Gap between filled and empty levels and maximum atomic spin moment for a set of point defects in crystals that contain oxygen

For 8 point defects in crystals that contain oxygen, the gap between filled and empty levels and maximum atomic spin moment were calculated with r2SCAN, using VASP 6.6.1, and the results are collected in the following table.

```
crystal	crystal structure	defect	gap between filled and empty levels (eV)	max. spin moment of an atom (μB)
MgCdSn2O6	R3	Bi-doped, cell of 40 atoms	0.00	0.2
CuScO2	P6_3/mmc	close pair of P dopants, cell of 32 atoms	0.00	0.2
K6MgO4	P6_3mc	K-on-Mg antisite, cell of 44 atoms	0.00	0.2
LaYNb2O8	C2	10% Zr	0.03	0.2
AlAgO2	R-3m	P-doped, cell of 52 atoms	0.00	0.3
MgSc2GeO6	P2_1/c	P-doped, cell of 40 atoms	1.45	0.4
MgZnO2	P3m1	2.78% N	0.71	0.5
ZnWO4	P2/c	6.25% N	1.39	0.6
```

The gap between filled and empty levels and the maximum atomic spin moment rise together in most cases, though not in every pair of crystals. One departure concerns LaYNb2O8 with 10% Zr and P-doped AlAgO2. With a gap between filled and empty levels of 0.03 eV, LaYNb2O8 with 10% Zr exceeds P-doped AlAgO2 (0.00 eV), while its maximum atomic spin moment, at 0.2 μB, is smaller than that of P-doped AlAgO2, at 0.3 μB.